### Crystals that contain silicon: band gap and effective hole mass

Using LAK in VASP, the band gap and effective hole mass were calculated for 14 crystals that contain silicon, and the results are tabulated below. Before the calculations, the structures were relaxed using PBEsol. The mean atomic mass column follows directly from each formula and was not calculated.

| crystal | structure | band gap (eV) | hole mass (mₑ) | mean atomic mass (u) |
|---|---|---|---|---|
| Mg2SiSnN4 | Pc | 3.20 | 1.191 | 31 |
| HfSi2SnO8 | I-4m2 | 4.01 | 2.268 | 40 |
| Si2Se3S | C2 | 2.97 | 1.004 | 54 |
| HfSiC2 | P6_3mc | 1.58 | 1.202 | 58 |
| Si7Ge | R3m | 1.11 | 0.222 | 34 |
| Si2CO6 | C2 | 7.07 | 2.774 | 18 |
| Mg6SiGeSn | Imm2 | 0.48 | 0.214 | 41 |
| HfSiGeN4 | P2_1/m | 2.90 | 1.660 | 48 |
| TiSiC2 | P-4m2 | 1.08 | 1.258 | 25 |
| ZrSiO4 | P-4m2 | 2.99 | 1.821 | 31 |
| ZrHfTiSiO8 | Imm2 | 2.85 | 1.798 | 39 |
| Si5Ge5PbC | Cm | 0.35 | 0.123 | 60 |
| Si5SnC6 | P3m1 | 1.63 | 0.631 | 28 |
| Ti3SiO8 | P2/m | 2.10 | 1.962 | 25 |

The effective hole mass of Si2CO6 is the largest in the table, at 2.774 mₑ, and that of Si5Ge5PbC the smallest, at 0.123 mₑ. The band gap and the effective hole mass broadly move together: crystals with a larger band gap generally have a larger effective hole mass. Mg2SiSnN4 and Ti3SiO8 run against this: Mg2SiSnN4 has the larger band gap (3.20 eV against 2.10 eV), yet its effective hole mass is smaller, 1.191 mₑ against 1.962 mₑ. Si2Se3S and TiSiC2 also run against the tendency. The band gap of Si2Se3S is larger (2.97 eV versus 1.08 eV), but its effective hole mass is smaller than that of TiSiC2 (1.004 mₑ versus 1.258 mₑ). Of the entries, 5 contain oxygen. Their mean effective hole mass is 2.125 mₑ, compared with 0.834 mₑ for the others.